**Crystals of space group P6_3/mmc: elastic constant C33 and mean nearest-neighbour distance**

The table lists elastic constant C33 and mean nearest-neighbour distance for 12 crystals of space group P6_3/mmc, calculated with PET-OMat-S in UPET. Unlike the other columns, the mean atomic mass is fixed by the formula alone.

| crystal | C33 (GPa) | mean atomic mass (u) | mean nearest-neighbour distance (Å) |
|---|---|---|---|
| Li3As | 96.7 | 23.9 | 2.55 |
| Ti4SiN3 | 362.2 | 32.7 | 2.17 |
| SrNiS3 | 87.3 | 48.5 | 2.46 |
| Zr2AlN | 218.0 | 55.9 | 2.45 |
| CoCu3 | 266.4 | 62.4 | 2.53 |
| HfNb4C3 | 330.9 | 73.3 | 2.33 |
| WMoN2 | 739.1 | 77.0 | 2.18 |
| Nb2Co3Ru | 319.1 | 77.3 | 2.51 |
| NiRuGe | 326.8 | 77.5 | 2.48 |
| Zr2TaC2 | 306.3 | 77.5 | 2.26 |
| Pd2Si | 178.6 | 80.3 | 2.54 |
| Pt2Sn3 | 167.8 | 149.3 | 2.76 |

Sorting by elastic constant C33 roughly reverses the order by mean nearest-neighbour distance, with smaller mean nearest-neighbour distances mostly among crystals of higher elastic constant C33. The tendency fails for CoCu3 compared with SrNiS3. Its elastic constant C33 is higher (266.4 GPa against 87.3 GPa), but its mean nearest-neighbour distance is larger (2.53 Å against 2.46 Å). The highest elastic constant C33 belongs to WMoN2, at 739.1 GPa, and the lowest elastic constant C33 to SrNiS3, at 87.3 GPa. Crystals that contain nitrogen (3 in the table) average 439.8 GPa in elastic constant C33, while the others average 231.1 GPa.